**Crystals with the antifluorite structure, maximum zone-centre phonon frequency without LO shift and volume per atom**

Below are maximum zone-centre phonon frequency without LO shift and volume per atom for 10 crystals with the antifluorite structure. The values were computed with PBEsol, using VASP 6.6.1.

| crystal | max. phonon at Γ, no LO shift (cm⁻¹) | volume per atom (Å³) |
|---|---|---|
| Li2Pb | 268.9 | 23.594 |
| Al2Mo | 282.8 | 18.188 |
| Cu2Ru | 229.3 | 15.039 |
| In2Si | 178.5 | 24.568 |
| In2Pb | 89.6 | 31.760 |
| Mg2Pb | 203.8 | 26.522 |
| In2Sn | 106.0 | 29.913 |
| In2Ge | 121.1 | 25.905 |
| Al2Ru | 326.8 | 16.370 |
| Pt2P | 246.2 | 15.392 |

Maximum zone-centre phonon frequency without LO shift: maximum 326.8 cm⁻¹ (Al2Ru), minimum 89.6 cm⁻¹ (In2Pb). In most cases, the higher the maximum zone-centre phonon frequency without LO shift, the smaller the volume per atom. Al2Mo and Cu2Ru depart from this. The maximum zone-centre phonon frequency without LO shift of Al2Mo is higher (282.8 cm⁻¹ against 229.3 cm⁻¹), but its volume per atom is larger (18.188 Å³ against 15.039 Å³). With only one element changing down its group, the maximum zone-centre phonon frequency without LO shift drops at each step (In2Si 178.5 cm⁻¹, In2Ge 121.1 cm⁻¹, In2Sn 106.0 cm⁻¹, In2Pb 89.6 cm⁻¹). The 4 crystals that contain indium have a mean maximum zone-centre phonon frequency without LO shift of 123.8 cm⁻¹, the others one of 259.6 cm⁻¹.